## Table of formation energy and density for crystals of three elements

Each row gives the calculated formation energy and density for one of 12 crystals of three elements. The calculations used rev-vdW-DF2, run in VASP.

```
crystal	structure	formation energy (eV/atom)	density (g/cm³)
CrCoCl6	R3	-1.0389	3.2
MgPbS2	Cm	-0.9000	5.1
In8Se7S	Pm	-0.4955	5.3
Ag2TeO3	Pma2	-0.6120	7.3
SrMgI4	R-3m	-1.4838	4.5
MgSnO3	P4mm	-1.9148	4.6
Zn2GeTe3	P3m1	-0.1936	5.1
Ge4TeSe3	Pm	-0.1911	5.5
Hf2TiSe6	C2/m	-1.2700	6.8
Bi2Sb2O3	R-3m	-0.7523	8.1
Re2S4Cl5	P1	-0.5032	4.0
HfMoN2	P-3m1	-1.0501	11.6
```

Of all entries, HfMoN2 has the highest density, at 11.6 g/cm³. CrCoCl6 has the lowest, at 3.2 g/cm³. Within this set, the formation energy does not follow the density in any recognizable way.